**Results for point defects in crystals that contain hafnium: outward shift of the neighbours and defect formation energy**

Each of the 9 point defects in crystals that contain hafnium in the table has been treated with MACE-MPA-0 in MACE, and the outward shift of the neighbours and defect formation energy given there are the results of these calculations.

```
crystal    crystal structure                                      defect  mean outward shift of neighbours (Å)  defect formation energy (eV)
ZrHfTi2O8               Cmm2  Ti vacancy (site 1 of 2), cell of 23 atoms                                 0.256                         14.36
HfGe2SnO8                I-4  Ge vacancy (site 1 of 2), cell of 23 atoms                                 0.208                         10.44
ZrHf3O8                P-4m2   O vacancy (site 3 of 4), cell of 47 atoms                                 0.157                          4.62
HfSnO4                P2_1/m  O vacancy (next to 3 Sn), cell of 23 atoms                                 0.061                          3.42
Zr4HfCN4                  Cm   N vacancy (site 4 of 4), cell of 29 atoms                                 0.051                          3.39
Zr3Hf4Sn                Pmm2  Zr vacancy (site 1 of 3), cell of 31 atoms                                -0.023                          2.66
Hf2Ta3C5                R-3m         Ta-on-Hf antisite, cell of 30 atoms                                -0.034                          0.89
Zr2HfSnS8               C2/m                Zr vacancy, cell of 23 atoms                                -0.197                          6.28
HfSiO4                 F-43m         Si-on-Hf antisite, cell of 24 atoms                                -0.264                          2.77
```

The outward shift of the neighbours ranges from -0.264 Å for the Si-on-Hf antisite in HfSiO4 to 0.256 Å for the Ti vacancy in ZrHfTi2O8. Broadly speaking, defect formation energy and outward shift of the neighbours move together: the crystals whose defect formation energy is higher mostly show a larger outward shift of the neighbours. A comparison of the Zr vacancy in Zr2HfSnS8 with the N vacancy in Zr4HfCN4 runs the other way. With 6.28 eV against 3.39 eV, the defect formation energy of the Zr vacancy in Zr2HfSnS8 is higher, while its outward shift of the neighbours, -0.197 Å against 0.051 Å, is smaller. All defects considered here are neutral. Their energies are given for atoms exchanged with the pure elements.